Results for crystals of space group Pca2_1: formation energy and lattice parameter a

This table holds formation energy and lattice parameter a for 6 crystals of space group Pca2_1. The values come from PET-OMAD-S calculations run in UPET 0.3.1.

| crystal | formation energy (eV/atom) | a (Å) |
|---|---|---|
| ZrS2 | −1.5384 | 6.35 |
| PdTeSe | −0.3012 | 6.36 |
| PdPtSe4 | −0.2692 | 6.14 |
| BeSiN2 | −1.2661 | 4.98 |
| ZnSnN2 | −0.0099 | 5.83 |
| PdSeS | −0.3008 | 5.71 |

In this table, the formation energy and the lattice parameter a are not related in any clear way. For the lattice parameter a, the two ends of the table are BeSiN2 at 4.98 Å and PdTeSe at 6.36 Å.